Results for films with (111) faces: surface energy, mean nearest-neighbour distance and work function

Below are 12 films with (111) faces with their surface energy, mean nearest-neighbour distance and work function. All values were calculated with PBEsol in the unnamed code.

```
crystal        crystal structure    film  surface energy (J/m²)  mean nearest-neighbour distance (Å)  work function (eV)
Ru(111)                      fcc   6.5 Å                  2.674                                2.603                5.20
Sn(111)                      fcc   8.4 Å                  0.406                                3.159                3.71
PdRu3(111)            Cu3Au type  17.5 Å                  2.399                                2.628                5.16
AuSn2(111)              fluorite   7.7 Å                  0.451                                2.846                4.02
Fe3Pt(111)            Cu3Au type   8.5 Å                  2.271                                2.567                5.03
Rb2SbCl6(111)              Fm-3m  11.7 Å                  0.060                                2.723                5.25
W(111)                       bcc  22.8 Å                  3.791                                2.664                4.27
YSn3(111)             Cu3Au type   5.4 Å                  0.642                                3.248                4.03
TiCo3(111)            Cu3Au type   6.1 Å                  2.653                                2.475                4.91
ScAl3(111)            Cu3Au type   9.4 Å                  1.402                                2.848                4.34
TiGa3(111)            Cu3Au type   4.5 Å                  1.063                                2.670                4.38
Ni3Cu(111)            Cu3Au type   6.0 Å                  2.147                                2.436                5.19
```

In most cases a larger work function goes with a smaller mean nearest-neighbour distance, although there are exceptions. Rb2SbCl6(111) goes against this: its work function is larger than that of TiCo3(111) (5.25 eV against 4.91 eV), yet its mean nearest-neighbour distance is larger (2.723 Å against 2.475 Å).